# Calculated density of states near the Fermi level and defect formation energy of phosphorus vacancies in crystals that contain phosphorus

The table below lists the density of states near the Fermi level and defect formation energy of 17 phosphorus vacancies in crystals that contain phosphorus, all calculated with r2SCAN in the unnamed plane-wave code.

```
crystal        crystal structure                                                                                            defect  DOS within 0.4 eV of the Fermi level (states/eV per atom)  defect formation energy (eV)
In2SbP                       R3m                                                                       P vacancy, cell of 27 atoms                                                       0.23                          2.38
InBP2                       P3m1                                                         P vacancy (4-fold site), cell of 35 atoms                                                       0.11                         −0.05
CaCuP                   P6_3/mmc                                                                       P vacancy, cell of 23 atoms                                                       0.30                          4.25
CaZnNiP2                   I-4m2                                                                       P vacancy, cell of 24 atoms                                                       0.43                          0.40
ZrFe4P2                 P4_2/mnm                                                                       P vacancy, cell of 27 atoms                                                       0.58                          3.32
LiNi2P2                   I4/mmm                                                                       P vacancy, cell of 24 atoms                                                       0.52                          2.64
TaNb7As2P6                    Cm                                                         P vacancy (site 1 of 6), cell of 31 atoms                                                       0.33                          4.45
TiP                    rock salt                                                                       P vacancy, cell of 31 atoms                                                       0.63                          2.23
Sc7P3                     P6_3mc                                                                       P vacancy, cell of 39 atoms                                                       0.93                          0.71
WP2                       Cmc2_1                                                         P vacancy (4-fold site), cell of 35 atoms                                                       0.29                          2.75
ScAl2GaP4                 P4/mmm  P vacancy (next to 4 Al, 1 Ga and 1 Sc), +3% biaxial strain in the (001) plane, cell of 31 atoms                                                       0.20                          1.07
AlB2AsP2                      Cm                P vacancy (3-fold site), +3% biaxial strain in the (10-10) plane, cell of 23 atoms                                                       0.13                          2.85
BaPtP                      P2_13                                                                       P vacancy, cell of 23 atoms                                                       0.39                          2.79
Ga5AsP2N2                    R3m                                                         P vacancy (site 2 of 2), cell of 39 atoms                                                       0.11                          2.95
TaNb3AsP3                     Cm                                                         P vacancy (site 3 of 3), cell of 23 atoms                                                       0.36                          4.53
In4As2PN                     R3m                                                                       P vacancy, cell of 31 atoms                                                       0.12                          2.25
Al3In3Sb2AsP3               Pmm2                                               P vacancy (next to 3 Al and 1 In), cell of 47 atoms                                                       0.13                          3.26
```

The highest defect formation energy in the table belongs to the P vacancy in TaNb3AsP3, at 4.53 eV, and the lowest to the P vacancy in InBP2, at −0.05 eV. Knowing the density of states near the Fermi level of a crystal here tells us little about its defect formation energy. The mean defect formation energy is 3.38 eV among the 6 crystals that contain arsenic and 2.04 eV among those that do not.

The energies below are for neutral defects, where atoms are exchanged with the pure elements.